## Defect formation energy, density of states near the Fermi level and maximum shift of a host atom of point defects in crystals that contain tungsten

This entry covers 17 point defects in crystals that contain tungsten. Their defect formation energy, density of states near the Fermi level and maximum shift of a host atom come from r2SCAN calculations run in the unnamed code.

```
crystal    crystal structure                                                  defect  defect formation energy (eV)  DOS within 0.4 eV of the Fermi level (states/eV per atom)  max. shift of a host atom (Å)
WMoN2                   P3m1                        C interstitial, cell of 37 atoms                           0.6                                                      0.414                           1.19
IrWO5                   Amm2                      Ir-on-W antisite, cell of 28 atoms                           5.5                                                      0.278                           0.51
WP2                     C2/m                        W interstitial, cell of 37 atoms                           5.3                                                      0.346                           0.37
WMo8                  I4/mmm                        O interstitial, cell of 28 atoms                           0.2                                                      0.609                           0.26
Ti3WSi8                 Amm2        W-on-Ti antisite (site 2 of 2), cell of 36 atoms                           2.2                                                      0.378                           0.22
W5Ge3               P6_3/mcm                      W-on-Ge antisite, cell of 32 atoms                          -0.4                                                      0.590                           0.19
NbW2S6                     –  S-on-W antisite (site 1 of 2), sheet, cell of 27 atoms                           5.2                                                      0.358                           0.15
WMoC                   I-4m2                             W vacancy, cell of 29 atoms                           3.2                                                      0.452                           0.15
HfTi5W2C8               C2/m              Ti vacancy (site 1 of 3), cell of 31 atoms                           7.1                                                      0.263                           0.10
Nb5W2                 I4/mmm              Nb vacancy (site 2 of 3), cell of 34 atoms                           4.0                                                      0.997                           0.09
Nb3WSi8                 Immm              Si vacancy (site 3 of 3), cell of 35 atoms                           3.0                                                      0.340                           0.09
TaWSi4                  Cmmm                      Si-on-W antisite, cell of 36 atoms                           4.2                                                      0.214                           0.06
RuW                  WC type                      W-on-Ru antisite, cell of 36 atoms                           0.9                                                      0.881                           0.05
VW2N3                   Amm2               N vacancy (next to 6 W), cell of 29 atoms                           0.2                                                      0.370                           0.04
W6Mo                    C2/m      W vacancy (next to 2 Mo and 6 W), cell of 27 atoms                           3.6                                                      0.459                           0.04
TaW2                    Fmmm                      Ta-on-W antisite, cell of 36 atoms                           0.2                                                      0.497                           0.02
TaWN2                   Pmm2                      W-on-Ta antisite, cell of 32 atoms                           2.4                                                      0.390                           0.02
```

Knowing the defect formation energy of a crystal in this table tells you little about its maximum shift of a host atom. For the 4 crystals that contain molybdenum, the mean maximum shift of a host atom is 0.41 Å, while the other crystals average 0.15 Å. The defects carry no charge, and the energies assume atoms are exchanged with the pure elements.